## Crystals that contain barium and their calculated volume per atom, band gap and density

The volume per atom, band gap and density of 8 crystals that contain barium were calculated with PBE, using CP2K, and are collected in the table. With PBE, calculated band gaps generally fall below the measured values. Volumes from PBE are typically somewhat larger than measured ones, so the densities are slightly too low.

| crystal | structure | volume per atom (Å³) | band gap (eV) | density (g/cm³) |
|---|---|---|---|---|
| BaRuO3 | P6_3/mmc | 14.131 | 0.000 | 6.7 |
| BaCo2CN | Fmmm | 17.399 | 0.000 | 5.4 |
| BaSrWMoO6 | P4mm | 13.243 | 0.000 | 7.5 |
| Ba2HfTe4 | I4/mmm | 38.987 | 0.000 | 5.9 |
| BaCaAsI | Pmm2 | 48.701 | 0.532 | 3.2 |
| BaCaZr2O6 | Fm-3m | 14.838 | 3.149 | 5.1 |
| Ba2ClOF | Cmme | 27.061 | 3.168 | 4.2 |
| Ba2HfO4 | I4/mmm | 17.146 | 3.558 | 7.2 |

Crystals with a larger volume per atom tend to have a lower density. Ba2HfTe4 and BaCaZr2O6 depart from this tendency. Ba2HfTe4 has the larger volume per atom (38.987 Å³ against 14.838 Å³), yet its density (5.9 g/cm³) is higher than that of BaCaZr2O6 (5.1 g/cm³). Ba2HfTe4 has more volume per atom than BaCaZr2O6 and is nonetheless denser. The explanation is its higher mean atomic mass, 137.65 u against 45.59 u, since density is the mean atomic mass over the volume per atom.